## On the elastic constant C33, mean nearest-neighbour distance and bulk modulus of crystals that contain cadmium

What follows is a table of 14 crystals that contain cadmium together with their elastic constant C33, mean nearest-neighbour distance and bulk modulus. The values are not measured but calculated, using PET-OMAD-S as implemented in UPET 0.3.1.

| crystal | structure | C33 (GPa) | mean nearest-neighbour distance (Å) | bulk modulus (GPa) |
|---|---|---|---|---|
| HgCdTe2 | P3m1 | 66.15 | 2.816 | 40 |
| MgZnCd2S4 | P3m1 | 107.93 | 2.419 | 61 |
| MgCdHgS3 | P3m1 | 88.08 | 2.488 | 58 |
| CaMg10Cd | P6/mmm | 65.56 | 3.058 | 30 |
| Cd4CCl4 | I4/mmm | 88.26 | 2.547 | 71 |
| MgCdAsCl | P-6m2 | 103.56 | 2.621 | 49 |
| CdSnN2 | R3m | 201.35 | 2.086 | 116 |
| Zn5CdS6 | P3m1 | 141.04 | 2.334 | 71 |
| Mg2CdS3 | I-4m2 | 67.98 | 2.459 | 57 |
| Mg2CdHgTe4 | P3m1 | 61.25 | 2.800 | 38 |
| HgCdTe2 | R3m | 60.81 | 2.816 | 39 |
| ZnCd2HgSe4 | P-4m2 | 68.14 | 2.570 | 53 |
| Mg2Cd4Te3Se3 | P3m1 | 68.88 | 2.673 | 42 |
| ZnCdTeSe | P3m1 | 92.79 | 2.571 | 47 |

Comparing the elastic constant C33 with the bulk modulus, one finds that the two mostly rise together, a higher elastic constant C33 going with a higher bulk modulus in most of the table. Compare MgCdAsCl and MgCdHgS3. Although the elastic constant C33 of MgCdAsCl is higher (103.56 GPa against 88.08 GPa), its bulk modulus (49 GPa) is lower than the 58 GPa of MgCdHgS3. ZnCdTeSe and Mg2CdS3 form another such case. The elastic constant C33 of ZnCdTeSe (92.79 GPa) is higher than that of Mg2CdS3 (67.98 GPa), and still the bulk modulus of ZnCdTeSe is lower, at 47 GPa compared with 57 GPa. A mean elastic constant C33 of 68.89 GPa is found for the 5 crystals that contain mercury, and of 104.15 GPa for the rest. The elastic constants C33 range from 60.81 GPa for HgCdTe2 (R3m) up to 201.35 GPa for CdSnN2.